VASP was used with PBE+D3(BJ) to calculate the formation energy, lattice parameter b and density of states near the Fermi level of the 6 crystals of space group P2/m that contain sulfur tabulated below. The column giving mean atomic mass is obtained from each formula and is not an outcome of the calculations.

```
crystal,formation energy (eV/atom),mean atomic mass (u),b (Å),DOS within 0.2 eV of the Fermi level (states/eV per atom)
NbGaSe2S2,-0.6431,64.12,3.4766,0.270
NbMoS4,-0.9286,52.85,3.2306,0.509
PdPtS4,-0.3827,71.62,3.5742,0.217
TaGaSe2S2,-0.6796,78.79,3.4819,0.196
VGaSe2S2,-0.5359,57.12,3.2807,0.517
PtReS4,-0.3198,84.92,3.3141,0.532
```

On the whole, lattice parameter b and density of states near the Fermi level move in opposite directions: where the lattice parameter b is larger, the density of states near the Fermi level tends to be lower. PtReS4 and NbMoS4 go against this tendency. The lattice parameter b of PtReS4 is larger (3.3141 Å compared with 3.2306 Å), but its density of states near the Fermi level, at 0.532 states/eV per atom, is higher than the 0.509 states/eV per atom of NbMoS4. Moving down the group in the series VGaSe2S2 3.2807 Å, NbGaSe2S2 3.4766 Å, TaGaSe2S2 3.4819 Å, the lattice parameter b goes up with each step.